Computed mean nearest-neighbour distance, ionisation energy, minimum direct gap and surface energy for a set of films that contain gallium

What follows is a table of 18 films that contain gallium together with their mean nearest-neighbour distance, ionisation energy, minimum direct gap and surface energy, each value calculated with PBE in VASP.

```
crystal            crystal structure    film  mean nearest-neighbour distance (Å)  ionisation energy (eV)  minimum direct gap (eV)  surface energy (J/m²)
Ga2O3(0001)                     R-3c   9.1 Å                                1.900                   6.829                     2.66                  0.904
MgAlGaO4(11-20)                  R3m   4.8 Å                                1.842                   6.441                     2.69                  0.747
ScGaIn2O6(11-20)               P-6m2   6.9 Å                                1.999                   5.723                     1.58                  1.045
GaAl3N4(010)                      Cm   4.7 Å                                1.841                   5.404                     1.75                  2.152
AlGa2In2P5(11-20)                R3m   8.0 Å                                2.412                   5.401                     1.62                  0.620
GaInAsP(100)                  Pmn2_1   4.1 Å                                2.411                   5.338                     1.78                  0.441
Ga5AsP4(100)                    Imm2   5.9 Å                                2.374                   5.317                     0.71                  0.752
AlGaIn2N4(11-20)                P3m1   5.1 Å                                1.937                   5.195                     0.57                  1.368
GaIn2AsP2(100)                  Imm2   8.3 Å                                2.456                   5.176                     1.23                  0.552
Ga2InAsP2(100)                  Imm2   8.1 Å                                2.415                   5.125                     1.35                  0.565
AlGa4As5(11-20)                  R3m   6.1 Å                                2.475                   5.074                     0.61                  0.628
Ga2In3As5(100)                 I-4m2   4.3 Å                                2.534                   5.040                     1.07                  0.382
GaAlSb2(11-20)                   R3m   4.4 Å                                2.645                   4.968                     1.37                  0.407
AlGaCu2O4(010)                  C2/m   5.9 Å                                1.851                   4.867                     0.97                  0.963
Al2Ga2C3(11-20)                 R-3m   5.0 Å                                1.963                   4.714                     0.51                  1.648
GaIn3Sb4(010)                     Cm   6.9 Å                                2.784                   4.610                     0.47                  0.383
Sc2GaN3(010)                    Immm   6.8 Å                                2.186                   4.068                     1.11                  0.955
Sc5GaN6(100)                    C2/m  20.3 Å                                2.202                   3.521                     0.21                  1.063
```

The largest mean nearest-neighbour distance in this set belongs to GaIn3Sb4(010) (2.784 Å), and the smallest mean nearest-neighbour distance belongs to GaAl3N4(010) (1.841 Å). Comparing the columns shows that a lower surface energy mostly accompanies a larger mean nearest-neighbour distance, even if the pattern has exceptions. A counterexample appears with Sc5GaN6(100) and MgAlGaO4(11-20): with 2.202 Å against 1.842 Å, Sc5GaN6(100) has the larger mean nearest-neighbour distance, and still its surface energy is higher, at 1.063 J/m² compared with 0.747 J/m². A similar mean nearest-neighbour distance, 1.842 Å for MgAlGaO4(11-20) and 1.841 Å for GaAl3N4(010), does not lead to a similar surface energy here: the values are 0.747 J/m² and 2.152 J/m².